In this section we look at 7 crystals that contain molybdenum, whose shear modulus, elastic constant C12, transverse speed of sound and maximum atomic spin moment were calculated with PBE in the unnamed plane-wave code and are given in the table below.

```
crystal    structure  shear modulus (GPa)  C12 (GPa)  transverse speed of sound (km/s)  max. spin moment of an atom (μB)
K2IrMoO6      P4/mmm                   99     127.49                              3.98                              0.30
Cs2MoCl6       Fm-3m                    4       6.98                              1.05                              1.34
TiCo2Mo      Heusler                   69     166.79                              2.93                              1.44
MoTe2           Pa-3                   40      45.01                              2.31                              1.67
Cs2TlMoF6      Fm-3m                   10      17.25                              1.40                              1.69
Cs2NaMoF6      Fm-3m                   17      24.55                              1.91                              1.71
FeMo       CsCl type                   65     194.63                              2.65                              1.96
```

In this table, the maximum atomic spin moment and the elastic constant C12 show no clear relation to each other. In the table, FeMo has the largest maximum atomic spin moment and K2IrMoO6 the smallest, with values of 1.96 μB and 0.30 μB respectively.